Below are 9 crystals that contain cadmium. For each, mean nearest-neighbour distance and band gap were computed with vdW-DF-cx in SIESTA.

```
crystal             mean nearest-neighbour distance (Å)  band gap (eV)
CdAg5Sn2 (Pmm2)                                   2.927           0.00
Mg3Zn2CdSe6 (P3m1)                                2.526           1.47
CdSiAs2 (I-42d)                                   2.458           0.50
Cd2Ge2AsP3 (C2)                                   2.424           0.36
CdF2 (fluorite)                                   2.329           3.05
In2CdO4 (spinel)                                  2.208           0.90
Sr3CdFe2O6 (C2/m)                                 2.107           0.00
CdSnPbH2 (P3m1)                                   2.033           0.00
Mg3Zn2CdO6 (Pm)                                   2.001           1.28
```

CdAg5Sn2 has the largest mean nearest-neighbour distance in the table, 2.927 Å. Mg3Zn2CdO6 has the smallest mean nearest-neighbour distance, 2.001 Å. In this table the band gap neither rises nor falls with the mean nearest-neighbour distance in any clear way. CdSnPbH2 and Mg3Zn2CdO6 match in mean nearest-neighbour distance (2.033 Å, 2.001 Å) but not in band gap (0.00 eV, 1.28 eV).